**Minimum optical phonon frequency, mean nearest-neighbour distance and maximum zone-centre phonon frequency without LO shift of crystals that contain vanadium from calculation**

The table below collects the calculated minimum optical phonon frequency, mean nearest-neighbour distance and maximum zone-centre phonon frequency without LO shift of 7 crystals that contain vanadium, obtained with SevenNet-l3i5 in SevenNet.

| crystal | structure | min. optical phonon at Γ (cm⁻¹) | mean nearest-neighbour distance (Å) | max. phonon at Γ, no LO shift (cm⁻¹) |
|---|---|---|---|---|
| TiVSi3Ge | C2 | 126 | 2.5339 | 426 |
| HfVO4 | P-42_1m | 96 | 1.9620 | 769 |
| VGaC2 | P6_3mc | 62 | 1.9228 | 812 |
| HfVF6 | Fm-3m | 16 | 2.0202 | 668 |
| VW3CN3 | P3m1 | −26 | 2.1524 | 750 |
| Na4VAlO6 | F222 | −112 | 2.0299 | 650 |
| TaVS5 | I4mm | −153 | 2.2226 | 486 |

Broadly, the mean nearest-neighbour distance and the maximum zone-centre phonon frequency without LO shift move in opposite directions, with some exceptions. An exception appears with VW3CN3 and HfVF6. Although VW3CN3 has the larger mean nearest-neighbour distance (2.1524 Å against 2.0202 Å), its maximum zone-centre phonon frequency without LO shift of 750 cm⁻¹ is higher than the 668 cm⁻¹ of HfVF6. Across the table, the maximum zone-centre phonon frequency without LO shift is highest for VGaC2 (812 cm⁻¹) and lowest for TiVSi3Ge (426 cm⁻¹). Imaginary phonon frequencies appear in the table with a negative sign. Their presence implies that the structure is not stable in this form.